This memo collects calculated electron affinity and mean nearest-neighbour distance for 9 films with (11-20) faces that contain sulfur. The calculations were run with r2SCAN in VASP.

<table>
<tr><th>crystal</th><th>crystal structure</th><th>film</th><th>electron affinity (eV)</th><th>mean nearest-neighbour distance (Å)</th></tr>
<tr><td>BaNa2S2(11-20)</td><td>P-3m1</td><td>11.4 Å</td><td>1.63</td><td>2.83</td></tr>
<tr><td>BaS(11-20)</td><td>NiAs type</td><td>4.4 Å</td><td>1.99</td><td>2.99</td></tr>
<tr><td>Ca3SeS2(11-20)</td><td>P-6m2</td><td>8.0 Å</td><td>2.11</td><td>2.73</td></tr>
<tr><td>KInS2(11-20)</td><td>R-3m</td><td>7.9 Å</td><td>2.49</td><td>2.68</td></tr>
<tr><td>CdPbTeS(11-20)</td><td>R3m</td><td>8.4 Å</td><td>3.58</td><td>2.66</td></tr>
<tr><td>MgBeHgS3(11-20)</td><td>P3m1</td><td>7.7 Å</td><td>3.72</td><td>2.24</td></tr>
<tr><td>MnZnS2(11-20)</td><td>P3m1</td><td>3.8 Å</td><td>3.76</td><td>2.28</td></tr>
<tr><td>ZnIn4P4S(11-20)</td><td>R3m</td><td>8.2 Å</td><td>3.88</td><td>2.45</td></tr>
<tr><td>CrCuS2(11-20)</td><td>R3m</td><td>6.9 Å</td><td>4.98</td><td>2.25</td></tr>
</table>

Of the crystals in the table, BaS(11-20) has the largest mean nearest-neighbour distance, at 2.99 Å, and MgBeHgS3(11-20) has the smallest, at 2.24 Å. In most cases, a larger mean nearest-neighbour distance goes together with a smaller electron affinity. One exception: ZnIn4P4S(11-20) has a larger mean nearest-neighbour distance than MgBeHgS3(11-20) (2.45 Å against 2.24 Å), while the electron affinity of ZnIn4P4S(11-20) is larger (3.88 eV against 3.72 eV).